**Calculated gap between filled and empty levels and maximum atomic spin moment for point defects in crystals that contain germanium**

This table holds calculated gap between filled and empty levels and maximum atomic spin moment for 8 point defects in crystals that contain germanium. The method was PBE0@PBE, and the program GPAW. Structural relaxation had been carried out earlier with PBEsol, not with the method of these calculations.

\begin{tabular}{lrrrr}
\hline
crystal & crystal structure & defect & gap between filled and empty levels (eV) & max. spin moment of an atom (μB) \\
\hline
SiGeO4 & P2\_1 & N-doped, cell of 24 atoms & 3.848 & 0.30 \\
Si5GeN8 & I-4 & 6.25\% C & 2.976 & 0.23 \\
Si3Ge3N8 & C2 & C-doped, cell of 28 atoms & 2.950 & 0.23 \\
Ge3N4 & I-43d & C-doped, cell of 28 atoms & 2.899 & 0.24 \\
GeO2 & I4\_1/amd & P-doped, cell of 30 atoms & 2.814 & 0.34 \\
Si2GeO6 & C2 & H interstitial, cell of 37 atoms & 2.616 & 0.24 \\
Si3GeO8 & C2 & Si vacancy (site 2 of 2), cell of 47 atoms & 2.403 & 0.54 \\
LiTaGeO5 & C2/c & Ta vacancy, cell of 31 atoms & 1.226 & 0.54 \\
\hline
\end{tabular}

A larger gap between filled and empty levels mostly goes together with a smaller maximum atomic spin moment in this table. An exception is found in N-doped SiGeO4 and C-doped Si3Ge3N8: the gap between filled and empty levels of N-doped SiGeO4 is larger (3.848 eV against 2.950 eV), but its maximum atomic spin moment of 0.30 μB is larger than the 0.23 μB of C-doped Si3Ge3N8. The largest gap between filled and empty levels in the table is that of N-doped SiGeO4, at 3.848 eV, and the smallest is that of the Ta vacancy in LiTaGeO5, at 1.226 eV. The mean gap between filled and empty levels is 2.959 eV among the 5 crystals that contain silicon and 2.313 eV among the remainder.